The following 9 crystals of space group P6_3/mmc are shown with mean nearest-neighbour distance, maximum zone-centre phonon frequency without LO shift and density. The calculations used PET-OMat-S and were run in UPET 0.3.1.

```
crystal  mean nearest-neighbour distance (Å)  max. phonon at Γ, no LO shift (cm⁻¹)  density (g/cm³)
Ga2GeC                                  2.34                                386.67             6.29
ReC2                                    2.12                                710.19            12.20
PdSi2                                   2.61                                230.22             5.83
GaCuO2                                  1.91                                716.04             6.03
NaLiS2                                  2.45                                405.40             1.97
Pd2Si                                   2.54                                320.70             9.25
Ta2NbN3                                 2.23                                540.87            12.52
CaGa2                                   2.80                                223.57             4.61
AuCl                                    2.47                                109.25             6.02
```

Crystals with a higher maximum zone-centre phonon frequency without LO shift mostly have a smaller mean nearest-neighbour distance. Not every pair fits. For PdSi2 the maximum zone-centre phonon frequency without LO shift is 230.22 cm⁻¹, for AuCl it is 109.25 cm⁻¹, so PdSi2 has the higher maximum zone-centre phonon frequency without LO shift. Its mean nearest-neighbour distance, 2.61 Å, is still larger than that of AuCl, 2.47 Å. GaCuO2 has the highest maximum zone-centre phonon frequency without LO shift in the table, 716.04 cm⁻¹. AuCl has the lowest maximum zone-centre phonon frequency without LO shift, 109.25 cm⁻¹.